# Calculated density, lattice parameter a and minimum direct gap of crystals of space group P-3m1 that contain phosphorus

The table below gives the density, lattice parameter a and minimum direct gap of 8 crystals of space group P-3m1 that contain phosphorus, which I calculated with LDA in GPAW 26.7.0.

| crystal | density (g/cm³) | a (Å) | minimum direct gap (eV) |
|---|---|---|---|
| BaCd2P2 | 5.87 | 4.3231 | 0.763 |
| BaZn2P2 | 5.27 | 4.0557 | 0.722 |
| CaCd2P2 | 5.20 | 4.1979 | 0.901 |
| SrZn2P2 | 4.84 | 3.9983 | 0.891 |
| CaZn2P2 | 4.33 | 3.9381 | 1.020 |
| BaMg2P2 | 3.44 | 4.3055 | 1.589 |
| CaBe2P2 | 2.61 | 3.6850 | 1.272 |
| CaMg2P2 | 2.44 | 4.1729 | 2.366 |

- On the whole, the density falls as the minimum direct gap rises, though not for every pair.
- The tendency does not hold for BaCd2P2 and BaZn2P2. Although BaCd2P2 has the larger minimum direct gap, 0.763 eV compared with 0.722 eV, its density of 5.87 g/cm³ is higher than the 5.27 g/cm³ of BaZn2P2.
- Replacing one element by the next in its group lowers the minimum direct gap at every step (CaZn2P2 1.020 eV, SrZn2P2 0.891 eV, BaZn2P2 0.722 eV).